I calculated the density and volume per atom of 9 crystals with the hcp structure with PBE+D3(BJ), using ABINIT 10.8.3, and collected the results in the table below.

```json
[
  {"crystal": "Be", "density (g/cm³)": 2.0, "volume per atom (Å³)": 7.44},
  {"crystal": "Al", "density (g/cm³)": 2.8, "volume per atom (Å³)": 15.89},
  {"crystal": "Ti", "density (g/cm³)": 4.8, "volume per atom (Å³)": 16.54},
  {"crystal": "Ge", "density (g/cm³)": 6.6, "volume per atom (Å³)": 18.35},
  {"crystal": "Zr", "density (g/cm³)": 6.7, "volume per atom (Å³)": 22.46},
  {"crystal": "Sb", "density (g/cm³)": 7.8, "volume per atom (Å³)": 25.93},
  {"crystal": "Tl", "density (g/cm³)": 11.5, "volume per atom (Å³)": 29.62},
  {"crystal": "Hf", "density (g/cm³)": 13.6, "volume per atom (Å³)": 21.81},
  {"crystal": "Ta", "density (g/cm³)": 16.5, "volume per atom (Å³)": 18.19}
]
```

Of all the crystals here, Tl has the largest volume per atom (29.62 Å³) and Be the smallest volume per atom (7.44 Å³). On the whole, a larger volume per atom goes with a higher density in this table. Compare Zr with Ta. With 22.46 Å³ against 18.19 Å³, Zr has a larger volume per atom, yet its density of 6.7 g/cm³ is lower than the 16.5 g/cm³ of Ta. The density of a crystal follows from two numbers: the mean atomic mass and the volume per atom. Dividing the first (in u) by the second (in Å³) and multiplying by 1.6605 gives g/cm³. Although Ge (18.35 Å³) and Ta (18.19 Å³) are close in volume per atom, their density differs clearly, with 6.6 g/cm³ for Ge against 16.5 g/cm³ for Ta.